We calculated the densities of states near the Fermi level of 14 crystals of three elements with PBEsol in FLEUR MaX-R8.1. The table collects the results. The structures had been relaxed with PBE before these calculations. Mean atomic masses are taken from the formulas, not from the calculations.

| crystal | mean atomic mass (u) | DOS within 0.2 eV of the Fermi level (states/eV per atom) |
|---|---|---|
| Zr3CN2 (Immm) | 52 | 0.29 |
| CdPbH4 (P4/mmm) | 54 | 0.13 |
| TiNiSi (P4/nmm) | 45 | 0.54 |
| LaNiSi (I4_1md) | 75 | 0.77 |
| MnMoN2 (P-6m2) | 45 | 0.51 |
| Ta2SiGe3 (Amm2) | 101 | 0.29 |
| AgAu2Sb2 (I4/mmm) | 149 | 0.48 |
| HfSiGe2 (Pm) | 88 | 0.59 |
| TiTa3Ru4 (Cmmm) | 124 | 0.94 |
| LaInRh (P-62m) | 119 | 0.79 |
| Ta5C2N3 (R-3m) | 97 | 0.39 |
| Cu3Pd3Sn2 (R3m) | 93 | 0.34 |
| Hf2TaC3 (I4/mmm) | 96 | 0.22 |
| Al3Ni2Rh (P4/mmm) | 50 | 0.39 |

TiTa3Ru4 has the highest density of states near the Fermi level in the table (0.94 states/eV per atom), and CdPbH4 has the lowest density of states near the Fermi level (0.13 states/eV per atom). For these crystals, density of states near the Fermi level and mean atomic mass are not clearly related. Averaged over the 3 crystals that contain carbon, the density of states near the Fermi level is 0.30 states/eV per atom. The remaining crystals average 0.52 states/eV per atom.